### Films that contain aluminium: maximum atomic spin moment, surface energy and density of states near the Fermi level

The following table gives the maximum atomic spin moment, surface energy and density of states near the Fermi level for 10 films that contain aluminium. Every entry is the result of a PBEsol calculation performed with the unnamed code.

```json
[
  {"crystal": "Al3Fe2(001)", "crystal structure": "I4/mmm", "film": "7.1 Å", "max. spin moment of an atom (μB)": 0.0, "surface energy (J/m²)": 1.309, "DOS within 0.2 eV of the Fermi level (states/eV per atom)": 0.80},
  {"crystal": "TiAlAg2(110)", "crystal structure": "P4/mmm", "film": "4.2 Å", "max. spin moment of an atom (μB)": 1.0, "surface energy (J/m²)": 1.361, "DOS within 0.2 eV of the Fermi level (states/eV per atom)": 0.83},
  {"crystal": "YMnAl(100)", "crystal structure": "P4/nmm", "film": "8.4 Å", "max. spin moment of an atom (μB)": 2.5, "surface energy (J/m²)": 1.472, "DOS within 0.2 eV of the Fermi level (states/eV per atom)": 0.89},
  {"crystal": "TiAlO3(11-20)", "crystal structure": "R3c", "film": "7.4 Å", "max. spin moment of an atom (μB)": 0.7, "surface energy (J/m²)": 1.545, "DOS within 0.2 eV of the Fermi level (states/eV per atom)": 0.36},
  {"crystal": "MnAl(101)", "crystal structure": "P4/mmm", "film": "10.7 Å", "max. spin moment of an atom (μB)": 2.7, "surface energy (J/m²)": 2.011, "DOS within 0.2 eV of the Fermi level (states/eV per atom)": 0.68},
  {"crystal": "MnAl2Co(110)", "crystal structure": "P4/mmm", "film": "5.9 Å", "max. spin moment of an atom (μB)": 2.9, "surface energy (J/m²)": 2.337, "DOS within 0.2 eV of the Fermi level (states/eV per atom)": 0.89},
  {"crystal": "AlCo2(11-20)", "crystal structure": "P-3m1", "film": "7.9 Å", "max. spin moment of an atom (μB)": 1.8, "surface energy (J/m²)": 2.386, "DOS within 0.2 eV of the Fermi level (states/eV per atom)": 1.09},
  {"crystal": "TaAlCo2(110)", "crystal structure": "Heusler", "film": "6.2 Å", "max. spin moment of an atom (μB)": 0.0, "surface energy (J/m²)": 2.392, "DOS within 0.2 eV of the Fermi level (states/eV per atom)": 0.81},
  {"crystal": "Al3Fe4(101)", "crystal structure": "I4/mmm", "film": "8.7 Å", "max. spin moment of an atom (μB)": 2.6, "surface energy (J/m²)": 2.428, "DOS within 0.2 eV of the Fermi level (states/eV per atom)": 0.73},
  {"crystal": "V2AlFe3(110)", "crystal structure": "P4/mmm", "film": "8.0 Å", "max. spin moment of an atom (μB)": 0.0, "surface energy (J/m²)": 2.721, "DOS within 0.2 eV of the Fermi level (states/eV per atom)": 0.80}
]
```

I can see no clear relation between density of states near the Fermi level and maximum atomic spin moment in this table. The mean density of states near the Fermi level is 0.93 states/eV per atom for the 3 crystals that contain cobalt and 0.73 states/eV per atom for all the others. No crystal in the table exceeds AlCo2(11-20) in density of states near the Fermi level (1.09 states/eV per atom), and none falls below TiAlO3(11-20) (0.36 states/eV per atom).